Crystals of space group P-4m2: degree of spin polarisation near the Fermi level and volume per atom

This table covers 8 crystals of space group P-4m2. The degree of spin polarisation near the Fermi level and volume per atom shown for each were calculated with PBEsol, with VASP as the code.

| crystal | degree of spin polarisation (%) | volume per atom (Å³) |
|---|---|---|
| FeCo2Ni4Pt | 61.5 | 11.13 |
| Fe3Co3Pb2C2 | 11.9 | 11.34 |
| AlFeCo3Pd3 | 57.4 | 12.53 |
| Nb2Co3Pt3 | 42.2 | 13.56 |
| Mn2AgAuAs2 | 14.6 | 16.65 |
| Mn2CoCuSb2 | 88.4 | 16.77 |
| Ca2MnFeSi2 | 12.8 | 18.73 |
| CeZn2In3Rh | 48.8 | 20.90 |

For the volume per atom, the range runs from 11.13 Å³ for FeCo2Ni4Pt up to 20.90 Å³ for CeZn2In3Rh. Comparing the degree of spin polarisation near the Fermi level with the volume per atom across the table shows no clear pattern.